The table below holds the distance to the site's neighbours and change in volume per atom for 11 point defects in crystals that contain sulfur. All values are computed with rev-vdW-DF2 in VASP 6.6.1.

```
crystal    crystal structure                      defect  mean distance to neighbours (Å)  change in volume (%)
HgS                   P3_221                    8.33% Al                            2.275                  -3.7
GaS                 P6_3/mmc   P-doped, cell of 32 atoms                            2.309                  -0.5
W2TeSe2S                P3m1                     5.56% P                            2.406                  -0.5
NbW3SeS7                P3m1   P-doped, cell of 36 atoms                            2.435                  -0.1
NbWSe2S2               P-6m2                      25% Cl                            2.523                  -1.7
PtWTeS3                 P3m1  Ta-doped, cell of 24 atoms                            2.623                   0.4
WMo2Se2S4               P3m1  Br-doped, cell of 36 atoms                            2.632                   0.2
WMoSe3S                 P3m1  Br-doped, cell of 24 atoms                            2.645                   0.8
Pt2Se3S                   Pm                    12.5% Sb                            2.697                   3.5
ZnPbS2                   R3m  Br-doped, cell of 28 atoms                            2.735                   2.0
Ga2SeS                 P-6m2                      25% Br                            2.766                   1.7
```

On the whole, a larger change in volume per atom goes with a larger distance to the site's neighbours in this table. Against this tendency, the distance to the site's neighbours of Pt2Se3S with 12.5% Sb (2.697 Å) is smaller than that of Ga2SeS with 25% Br (2.766 Å), although Pt2Se3S with 12.5% Sb has a larger change in volume per atom (3.5 % against 1.7 %). The change in volume per atom is largest for Pt2Se3S with 12.5% Sb, at 3.5 %, and smallest for HgS with 8.33% Al, at -3.7 %.